**Computed maximum shift of a host atom and outward shift of the neighbours of selected gallium vacancies**

The table lists the maximum shift of a host atom and outward shift of the neighbours of 10 gallium vacancies, calculated with PET-OMat-S in UPET.

| crystal | crystal structure | defect | max. shift of a host atom (Å) | mean outward shift of neighbours (Å) |
|---|---|---|---|---|
| LaMgGa | P-62m | Ga vacancy (next to 6 La and 3 Mg), cell of 26 atoms | 0.069 | 0.04 |
| ScAlGaN3 | Imm2 | Ga vacancy, cell of 29 atoms | 0.165 | 0.12 |
| GaN | wurtzite | Ga vacancy, cell of 35 atoms | 0.206 | 0.20 |
| Ga2AsP | R3m | Ga vacancy (next to 3 As and 1 P), cell of 27 atoms | 0.300 | -0.25 |
| ScAl2Ga3N6 | Cm | Ga vacancy (site 3 of 3), cell of 35 atoms | 0.257 | 0.20 |
| AlGa3In2P6 | P3m1 | Ga vacancy (site 3 of 3), cell of 35 atoms | 0.140 | -0.03 |
| Al3Ga3As4P2 | P3m1 | Ga vacancy (site 2 of 3), cell of 35 atoms | 0.249 | -0.22 |
| Ga6Sb3As2P | Pm | Ga vacancy (site 5 of 6), cell of 23 atoms | 0.271 | -0.25 |
| Ga2SbAs | Pmm2 | Ga vacancy (next to 3 As and 1 Sb), cell of 23 atoms | 0.582 | -0.26 |
| AlGa3In2Sb6 | P3m1 | Ga vacancy (site 2 of 3), cell of 35 atoms | 0.631 | -0.28 |

In most cases the maximum shift of a host atom is smaller where the outward shift of the neighbours is larger. For the Ga vacancy in ScAl2Ga3N6 and the Ga vacancy in AlGa3In2P6 the trend does not hold: the Ga vacancy in ScAl2Ga3N6 has the larger outward shift of the neighbours (0.20 Å, -0.03 Å for the Ga vacancy in AlGa3In2P6), and its maximum shift of a host atom of 0.257 Å is larger than the 0.140 Å of the Ga vacancy in AlGa3In2P6.